Calculated Fermi velocity and density of states near the Fermi level for crystals of space group P-6m2

Here we list Fermi velocity and density of states near the Fermi level for 10 crystals of space group P-6m2. The calculations used PBEsol and were run in VASP. The mean atomic mass is given by the formula of each crystal. It is not a result of the calculations.

| crystal | mean Fermi velocity (×10⁵ m/s) | DOS within 0.2 eV of the Fermi level (states/eV per atom) | mean atomic mass (u) |
|---|---|---|---|
| Ti2SiPb | 2.6 | 0.625 | 82.8 |
| Co2AsI | 2.9 | 0.825 | 79.9 |
| Nb2CN | 3.7 | 0.500 | 53.0 |
| NbRuCN | 3.8 | 0.746 | 55.0 |
| Re3Mo | 4.1 | 1.010 | 163.6 |
| BaAlPb | 5.4 | 0.544 | 123.8 |
| Sn2TeSe | 6.5 | 0.196 | 111.0 |
| Zn3Pt | 7.5 | 0.366 | 97.8 |
| Be3In | 8.1 | 0.310 | 35.5 |
| InAu2Bi | 10.3 | 0.347 | 179.4 |

The highest density of states near the Fermi level belongs to Re3Mo (1.010 states/eV per atom). The lowest density of states near the Fermi level belongs to Sn2TeSe (0.196 states/eV per atom). The table shows a trend. Where the density of states near the Fermi level is higher, the Fermi velocity is mostly lower. Re3Mo is an exception. Its density of states near the Fermi level is higher than that of Ti2SiPb (1.010 states/eV per atom against 0.625 states/eV per atom). Yet its Fermi velocity is higher: 4.1 ×10⁵ m/s against 2.6 ×10⁵ m/s. Likewise, InAu2Bi has a higher density of states near the Fermi level than Sn2TeSe, 0.347 states/eV per atom against 0.196 states/eV per atom, but a higher Fermi velocity, 10.3 ×10⁵ m/s against 6.5 ×10⁵ m/s.